Calculated elastic constant C33, transverse speed of sound and volume per atom for crystals of three elements

I ran 14 crystals of three elements through the unnamed plane-wave code at the PBEsol level. The table gives their elastic constant C33, transverse speed of sound and volume per atom.

| crystal | C33 (GPa) | transverse speed of sound (km/s) | volume per atom (Å³) |
|---|---|---|---|
| CrMo3N4 (P-6m2) | 829.52 | 5.1 | 9.33 |
| TaNbC (P-3m1) | 478.77 | 3.2 | 13.72 |
| TiMo2B6 (R-3m) | 409.79 | 5.4 | 8.53 |
| Zr3GeO8 (I-42m) | 338.87 | 3.3 | 10.86 |
| PdMoSi2 (P4/mmm) | 318.43 | 2.1 | 13.73 |
| TaAl3Ru2 (P4mm) | 264.39 | 3.5 | 14.29 |
| MgZnO2 (R3m) | 220.70 | 3.2 | 11.83 |
| La4Y2O9 (R3) | 142.71 | 2.5 | 15.08 |
| Al3Ga2As5 (R3m) | 141.43 | 3.1 | 22.77 |
| Ga2In5P7 (R3m) | 138.70 | 2.8 | 23.87 |
| ThSbTe (P4/nmm) | 124.39 | 1.9 | 28.87 |
| In5AsP4 (I-4) | 91.49 | 2.5 | 25.91 |
| NaZnAs (P4/nmm) | 67.35 | 2.3 | 19.93 |
| SrCdGe (P-6m2) | 50.87 | 2.2 | 26.96 |

Elastic constant C33 and volume per atom tend to go opposite ways. Where the elastic constant C33 is higher, the volume per atom is usually smaller. The trend breaks for TaNbC and Zr3GeO8. Their elastic constants C33 are 478.77 GPa and 338.87 GPa, their volumes per atom 13.72 Å³ and 10.86 Å³. So TaNbC has the higher elastic constant C33 but a larger volume per atom.

There is a further exception in PdMoSi2 and MgZnO2. PdMoSi2 has the higher elastic constant C33 (318.43 GPa against 220.70 GPa), but its volume per atom of 13.73 Å³ is larger than the 11.83 Å³ of MgZnO2. For volume per atom, ThSbTe is at the top with 28.87 Å³. TiMo2B6 is at the bottom with 8.53 Å³. Group the crystals by whether they contain molybdenum. The 3 that do have a mean volume per atom of 10.53 Å³. The others come to 19.46 Å³.